Lithium vacancies compared by density of states near the Fermi level and maximum shift of a host atom

Calculated with PBEsol in VASP 6.6.1, the density of states near the Fermi level and maximum shift of a host atom of 11 lithium vacancies are collected in the table below.

\begin{tabular}{lrrrr}
\hline
crystal & crystal structure & defect & DOS within 0.4 eV of the Fermi level (states/eV per atom) & max. shift of a host atom (Å) \\
\hline
LiTi2O4 & spinel & Li vacancy, cell of 27 atoms & 0.29 & 0.0 \\
LiAgIr2O6 & R3 & Li vacancy, cell of 39 atoms & 0.68 & 0.1 \\
LiCoAs & P4/nmm & Li vacancy, cell of 23 atoms & 0.66 & 0.1 \\
Li & R-3m & Li vacancy (site 1 of 2), cell of 47 atoms & 0.47 & 0.1 \\
Li11Mg & P-6m2 & Li vacancy (site 3 of 6), cell of 47 atoms & 0.46 & 0.1 \\
LiMg2Pt & Heusler & Li vacancy, cell of 31 atoms & 0.35 & 0.1 \\
LiIn & CsCl type & Li vacancy, cell of 31 atoms & 0.31 & 0.1 \\
LiYZrHf & P3m1 & Li vacancy, cell of 35 atoms & 1.12 & 0.2 \\
Li3Sb & Cu3Au type & Li vacancy (site 2 of 2), cell of 31 atoms & 0.40 & 0.2 \\
Li2AlAg & F-43m & Li vacancy (next to 4 Ag and 4 Li), cell of 31 atoms & 0.34 & 0.2 \\
Li2AlPd & F-43m & Li vacancy (next to 4 Al and 4 Li), cell of 63 atoms & 0.39 & 0.4 \\
\hline
\end{tabular}

No clear relation between maximum shift of a host atom and density of states near the Fermi level shows up in this table.